**Maximum shift of a host atom and gap between filled and empty levels for oxygen interstitials**

Here is what I got for 9 oxygen interstitials. The table lists their maximum shift of a host atom and gap between filled and empty levels, all calculated with PBEsol in CP2K 2026.2.

| crystal | crystal structure | defect | max. shift of a host atom (Å) | gap between filled and empty levels (eV) |
|---|---|---|---|---|
| Al3Ga2InAs6 | Cm | O interstitial, cell of 25 atoms | 0.43 | 0.7 |
| YPtBi | R3m | O interstitial, −1.5% biaxial strain in the (111) plane, cell of 25 atoms | 0.45 | 0.0 |
| Si | Ia-3 | O interstitial, cell of 33 atoms | 0.42 | 0.0 |
| GeO2 | P4_12_12 | O interstitial, cell of 25 atoms | 0.63 | 2.2 |
| KSnAs | P6_3mc | O interstitial, cell of 25 atoms | 0.34 | 0.3 |
| PbTe | rock salt | O interstitial, cell of 33 atoms | 0.72 | 0.4 |
| CsBr | rock salt | O interstitial, cell of 33 atoms | 0.48 | 2.5 |
| HfTi3O8 | P2/m | O interstitial, cell of 25 atoms | 0.28 | 1.9 |
| PbSe | rock salt | O interstitial, cell of 33 atoms | 0.60 | 0.2 |

In this set, the gap between filled and empty levels and the maximum shift of a host atom don't seem to be connected in any obvious way.